### Calculated net spin moment per atom, density and mean nearest-neighbour distance for crystals of space group P3m1

The table below gives the net spin moment per atom, density and mean nearest-neighbour distance of 6 crystals of space group P3m1, as calculated with PBEsol in the unnamed plane-wave code. No calculation was needed for the mean atomic mass, since it follows from the formula.

```
crystal,net moment per atom (μB),density (g/cm³),mean atomic mass (u),mean nearest-neighbour distance (Å)
MgVN2,0.2,4.20,25.8,1.99
Zn5CuO6,0.0,5.77,40.5,1.96
ZrCrCN,0.4,6.60,42.3,2.14
Zr2TiMoN4,0.0,7.28,47.8,2.21
Zr2HfTaFe8,0.9,10.24,82.4,2.55
Co3Pd4Sn4,0.0,10.31,97.9,2.58
```

The highest density in the table is found for Co3Pd4Sn4 (10.31 g/cm³), and the lowest for MgVN2 (4.20 g/cm³). When the crystals are sorted by mean atomic mass, they stand in exactly the same order as when sorted by density, without exception. The 3 crystals that contain nitrogen have a mean density of 6.03 g/cm³, and the others one of 8.77 g/cm³.